**Computed effective electron mass and band gap for crystals of three elements**

The effective electron mass and band gap reported here for 6 crystals of three elements are calculated values. They were obtained with VASP, using r2SCAN. The geometries were not relaxed in these calculations but had been optimized earlier with PBE. The mean atomic mass is not a calculated quantity. It follows directly from the chemical formula.

| crystal | mean atomic mass (u) | electron mass (mₑ) | band gap (eV) |
|---|---|---|---|
| Zr3HfO8 (Pmmm) | 48 | 0.90 | 3.85 |
| Mg3BeO4 (Cm) | 18 | 0.39 | 4.42 |
| InB3N4 (P-6m2) | 25 | 0.26 | 0.37 |
| B4P3N (Pmm2) | 19 | 0.38 | 0.91 |
| MgGeO2 (P3m1) | 32 | 0.62 | 1.65 |
| In2SeS (Pmn2_1) | 85 | 0.35 | 1.57 |

Where the effective electron mass is larger, the band gap is mostly larger too. This trend is not followed by Zr3HfO8 and Mg3BeO4. For Zr3HfO8, the effective electron mass is 0.90 mₑ and the band gap is 3.85 eV, while for Mg3BeO4 they are 0.39 mₑ and 4.42 eV. Thus the effective electron mass of Zr3HfO8 is larger, but its band gap is smaller. The 3 crystals that contain oxygen have a mean band gap of 3.31 eV, whereas the mean for the remaining crystals is 0.95 eV.